## Crystals of space group P4_2/mnm: elastic constants C12

For 11 crystals of space group P4_2/mnm I ran PET-OMat-S calculations in UPET to get the elastic constants C12. The values are in the table. The mean atomic mass is not a result of the calculations. It follows from the formula.

```
crystal	C12 (GPa)	mean atomic mass (u)
ZnS	37	48.7
ZnSe	42	72.2
Li2CrF6	44	20.0
ZnO	94	40.7
TiNi4As2	144	61.8
Ta2ZnO6	145	58.1
CaTa2O6	154	55.3
Ta2PtO6	155	72.6
Ta2PdO6	163	62.7
ZrO2	175	41.1
GeO2	204	34.9
```

In these crystals the mean atomic mass and the elastic constant C12 look unrelated. Replacing one element by the next in its group, ZnO 94 GPa, ZnS 37 GPa, ZnSe 42 GPa, changes the elastic constant C12 without a consistent direction.